The table below lists the band gaps of 15 crystals that contain barium, calculated with LDA in Quantum ESPRESSO 7.5. The crystal structures were relaxed beforehand with PBE. As a quantity determined by the formula, the mean atomic mass is not among the calculated results.

```
crystal     structure  band gap (eV)  mean atomic mass (u)
BaTiO3           P4mm           1.72                 46.64
Ba2NbAlO6      P4/mmm           0.33                 49.05
BaSrF4           R-3m           6.15                 50.16
Ba2ZrTiO6        Pmm2           2.26                 50.97
Ba2TiMoO6       Fm-3m           0.00                 51.45
Ba2NbFeO6      P4/mmm           0.00                 51.94
Ba2MnMoO6       Fm-3m           0.00                 52.15
BaSrRu2O6        Imm2           0.00                 52.31
Ba2NiMoO6       Fm-3m           0.45                 52.53
Ba2TiSnO6       Fm-3m           2.52                 53.72
Ba2TiSnO6        P4mm           2.07                 53.72
Ba2HfTiO6       Fm-3m           2.34                 59.70
Ba2In2O5         Ima2           0.80                 64.92
Ba3W2O8          R-3m           0.00                 69.82
Ba2Hf3PbO9     P4/mmm           3.27                 77.42
```

No clear relation between the band gap and the mean atomic mass is apparent in this table. Taken as a group, the 3 crystals that contain molybdenum average 0.15 eV in band gap. The others average 1.79 eV. Whether every one of these crystals can actually be made is not settled by such calculations. Some are known only on paper.